**Volume per atom and lattice parameter c of crystals of space group Pmmm that contain fluorine**

For 9 crystals of space group Pmmm that contain fluorine, we worked out the volume per atom and lattice parameter c. The method was SevenNet-0, and the program was SevenNet 0.13.0. The table shows the values. Unlike the other columns, the mean atomic mass is not calculated. It is taken from the formula.

\begin{tabular}{lrrr}
\hline
crystal & mean atomic mass (u) & volume per atom (Å³) & c (Å) \\
\hline
HfSn3F10 & 51.76 & 13.9 & 7.5297 \\
Ti2BrNF2 & 37.94 & 14.5 & 7.1184 \\
HfGe3F10 & 41.88 & 12.3 & 7.3545 \\
Ba3HfF10 & 55.75 & 16.0 & 7.9455 \\
Ti2Pb2P3F3 & 66.00 & 17.6 & 8.8853 \\
Sr3HfF10 & 45.10 & 13.9 & 7.6005 \\
HfPb3F10 & 70.72 & 14.4 & 7.6617 \\
NaZnHF2 & 25.47 & 11.4 & 5.8798 \\
Ti2NClF2 & 30.53 & 13.7 & 6.7934 \\
\hline
\end{tabular}

The mean atomic mass and the lattice parameter c tend to rise together. A crystal with a higher mean atomic mass usually has a larger lattice parameter c too. HfSn3F10 and Sr3HfF10 go against this trend. The mean atomic mass of HfSn3F10 is higher (51.76 u against 45.10 u). But its lattice parameter c is smaller (7.5297 Å against 7.6005 Å).